Calculated values of elastic constant C33, elastic constant C11 and shear modulus for crystals that contain selenium

We calculated the elastic constant C33, elastic constant C11 and shear modulus of 13 crystals that contain selenium with SevenNet-l3i5+D3(BJ), using SevenNet 0.13.0, and collect the results in the table below.

| crystal | C33 (GPa) | C11 (GPa) | shear modulus (GPa) |
|---|---|---|---|
| Na3AsSe3 (R3c) | 25.05 | 47 | 10 |
| SnSeS (P3m1) | 27.92 | 97 | 17 |
| HfSn3Se6S2 (P3m1) | 28.83 | 98 | 17 |
| BiSbTeSe2 (R3m) | 33.79 | 67 | 16 |
| Bi2TeSeS (R3m) | 38.42 | 71 | 17 |
| AlSbTeSe2 (R3m) | 44.54 | 57 | 14 |
| Hf2Se3S (P-3m1) | 45.75 | 106 | 22 |
| GaInSeS (P-6m2) | 48.63 | 75 | 13 |
| MoTeSe (P-6m2) | 50.28 | 118 | 16 |
| Mo4SeS7 (P3m1) | 59.39 | 189 | 26 |
| MgCdSe2 (I-42d) | 61.32 | 59 | 15 |
| InCu2BSe4 (I-4) | 89.58 | 90 | 21 |
| LaAgSeO (P3m1) | 127.80 | 89 | 12 |

The highest shear modulus in the table belongs to Mo4SeS7 (26 GPa) and the lowest shear modulus to Na3AsSe3 (10 GPa). A higher shear modulus is, for most of the crystals, accompanied by a higher elastic constant C11. For InCu2BSe4 and MoTeSe the trend is reversed: InCu2BSe4 has the higher shear modulus of the two (21 GPa against 16 GPa), while its elastic constant C11 is lower (90 GPa against 118 GPa). A further exception concerns BiSbTeSe2 and LaAgSeO: BiSbTeSe2 has the higher shear modulus (16 GPa against 12 GPa), yet its elastic constant C11 of 67 GPa is lower than the 89 GPa found for LaAgSeO. For the 6 crystals that contain sulfur, we obtain a mean shear modulus of 19 GPa, while the rest average 15 GPa.